# Crystals of space group P2_1/m: calculated volume per atom and maximum atomic spin moment

Listed below are 14 crystals of space group P2_1/m together with their volume per atom and maximum atomic spin moment, as calculated with PBE+U in VASP. Unlike the other columns, the mean atomic mass is not calculated but read off from the formula.

```
crystal    volume per atom (Å³)  max. spin moment of an atom (μB)  mean atomic mass (u)
LiVSiO5                   11.82                              0.00                    21
LiV3CuO7                  11.17                              1.51                    28
VNiO3F                    10.77                              1.79                    29
V2MnCrO6                  10.38                              4.59                    30
SrV3O8                    13.68                              1.01                    31
NbMnF7                    13.88                              4.69                    31
Mn2As3O10                 14.00                              4.34                    33
BaSrCo2F8                 15.23                              2.78                    41
FeReF7                    13.35                              3.80                    42
CdFe2GeO5                 12.76                              3.76                    42
CrWO3F2                   14.20                              3.75                    46
GdCdBrO2                  22.64                              6.84                    76
GdIn4Pd                   23.83                              6.95                   120
GdIn4Ir                   23.60                              6.93                   135
```

On the whole, the maximum atomic spin moment is larger in crystals whose mean atomic mass is higher, although not in every case. The tendency breaks down for CrWO3F2 and NbMnF7: CrWO3F2 has the higher mean atomic mass of the two (46 u against 31 u), yet its maximum atomic spin moment (3.75 μB) is smaller than that of NbMnF7 (4.69 μB). The maximum atomic spin moment spans a range from 0.00 μB for LiVSiO5 to 6.95 μB for GdIn4Pd.